# Point defects in crystals that contain titanium: change in volume per atom, maximum gap near the Fermi level, distance to the site's neighbours and substitution energy

Let's start with the table. It has 10 point defects in crystals that contain titanium, and the change in volume per atom, maximum gap near the Fermi level, distance to the site's neighbours and substitution energy for each come from calculations with PBEsol in the unnamed plane-wave code.

| crystal | crystal structure | defect | change in volume (%) | max. gap near the Fermi level (eV) | mean distance to neighbours (Å) | substitution energy (eV) |
|---|---|---|---|---|---|---|
| Mg2TiGeO6 | R3 | Si-doped, cell of 40 atoms | -1.248 | 3.309 | 1.82 | -2.9 |
| BaSrTi2O6 | R3m | Ni-doped, cell of 40 atoms | -1.821 | 0.679 | 1.92 | 8.4 |
| CaTiGeO5 | C2/c | V-doped, cell of 32 atoms | -0.597 | 2.205 | 1.94 | 2.3 |
| TiSiC2 | P3m1 | N-doped, cell of 48 atoms | -0.453 | 1.105 | 1.95 | -2.7 |
| HfTiO4 | F-43m | Ag-doped, cell of 24 atoms | 0.715 | 3.573 | 1.98 | 13.6 |
| SrTiO3 | I4/mcm | Te-doped, cell of 40 atoms | 3.052 | 0.906 | 2.10 | 8.0 |
| TiO2 | Pbcn | Cl-doped, cell of 24 atoms | 5.585 | 2.471 | 2.35 | 3.7 |
| Hf2TiVO8 | Pm | Cl-doped, cell of 24 atoms | -1.187 | 2.623 | 2.48 | 2.5 |
| ZrHfTi2S8 | Pm | Bi-doped, cell of 24 atoms | 4.692 | 0.653 | 2.74 | 3.9 |
| ZrTiPb2O6 | Pmm2 | Tl-doped, cell of 40 atoms | -0.174 | 1.987 | 2.75 | 1.9 |

Distance to the site's neighbours and maximum gap near the Fermi level don't seem to be connected in any clear way for these crystals. For maximum gap near the Fermi level, the two ends are Ag-doped HfTiO4 at 3.573 eV and Bi-doped ZrHfTi2S8 at 0.653 eV. For Bi-doped ZrHfTi2S8 and Tl-doped ZrTiPb2O6 the distance to the site's neighbours hardly differs (2.74 Å and 2.75 Å), while the maximum gap near the Fermi level clearly does (0.653 eV and 1.987 eV).

All defects here carry no charge. Their energies assume that atoms are exchanged with the pure elements.